### Computed band gaps across crystals of space group P3m1

We calculate band gaps for 6 crystals of space group P3m1 with PBEsol, using GPAW 26.7.0, and list them below. The geometries are those relaxed beforehand with HSE06. The mean atomic mass is not a calculated result. It follows from the formula. Calculations like these leave open whether each crystal can actually be made. Some are purely hypothetical.

| crystal | mean atomic mass (u) | band gap (eV) |
|---|---|---|
| Zn2BeTeSe2 | 70.89 | 1.26 |
| AlInSbAs | 84.62 | 0.00 |
| AlB2SbP2 | 38.72 | 0.38 |
| AlB2SbAs2 | 53.37 | 0.37 |
| Cd5HgSe2S4 | 87.40 | 0.28 |
| ZnS | 48.72 | 1.93 |

Of all entries, ZnS has the largest band gap, 1.93 eV, and AlInSbAs the smallest, 0.00 eV. As a rule, where the mean atomic mass is higher, the band gap is smaller. Compare Zn2BeTeSe2 with AlB2SbP2: the mean atomic mass of Zn2BeTeSe2 is higher at 70.89 u (against 38.72 u), but its band gap of 1.26 eV is larger than the 0.38 eV of AlB2SbP2. Splitting the table gives a mean band gap of 0.25 eV for the 3 crystals that contain antimony and 1.16 eV for the rest.